Mean nearest-neighbour distance and density of states near the Fermi level across crystals that contain zirconium, as calculated

For 9 crystals that contain zirconium, the mean nearest-neighbour distance and density of states near the Fermi level were calculated with TPSS in VASP, and the table gathers the results.

```
crystal	structure	mean nearest-neighbour distance (Å)	DOS within 0.2 eV of the Fermi level (states/eV per atom)
ZrTa	P4/mmm	2.9034	1.515
ZrInCu2	Heusler	2.7622	0.332
ZrB	rock salt	2.4483	0.584
ZrHfC2	P4/mmm	2.3375	0.140
ZrTaC2	P4/mmm	2.2850	0.284
ZrMoN2	P-3m1	2.2297	0.300
Zr2TiN3	P-3m1	2.2265	0.353
ZrTaNb2N4	P3m1	2.2231	0.212
K2ZrWO6	P4/mmm	2.1462	0.098
```

Sorting the table by density of states near the Fermi level reveals a broad trend: crystals with a higher density of states near the Fermi level mostly have a larger mean nearest-neighbour distance too. The rule does not hold for every pair. Zr2TiN3 has a higher density of states near the Fermi level than ZrHfC2 (0.353 states/eV per atom against 0.140 states/eV per atom), yet a smaller mean nearest-neighbour distance (2.2265 Å against 2.3375 Å). At the top stands ZrTa, whose density of states near the Fermi level of 1.515 states/eV per atom is the highest in the table. At the other end lies K2ZrWO6, at 0.098 states/eV per atom.